# Bulk modulus, elastic constant C13 and transverse speed of sound across crystals of space group P-6m2

I ran 10 crystals of space group P-6m2 through MACE at the MACE-MPA-0 level. The table gives their bulk modulus, elastic constant C13 and transverse speed of sound.

```
crystal    bulk modulus (GPa)  C13 (GPa)  transverse speed of sound (km/s)
TaMoN2                  380.1        248                             3.496
Rh6WMo                  314.8        197                             3.395
RhRu3                   336.6        188                             3.979
NiRu5                   303.8        169                             3.864
TiCo6Mo                 196.8        115                             3.190
In3Pd8Sb                120.7         69                             1.442
Ag3Au3Sn2                74.6         68                             0.984
ZnIn2SiO6                85.4         60                             2.340
Al9Ni                    81.4         57                             2.462
NiAg9                    84.9         52                             1.732
```

If you sort by bulk modulus, the elastic constant C13 mostly rises along with it. A higher bulk modulus tends to mean a higher elastic constant C13. Compare NiAg9 with Ag3Au3Sn2. NiAg9 has a higher bulk modulus (84.9 GPa against 74.6 GPa). Its elastic constant C13, though, is lower: 52 GPa against 68 GPa. The elastic constant C13 ranges from 52 GPa for NiAg9 to 248 GPa for TaMoN2. I split the table. The 3 crystals that contain molybdenum average 187 GPa in elastic constant C13. The remaining ones average 95 GPa.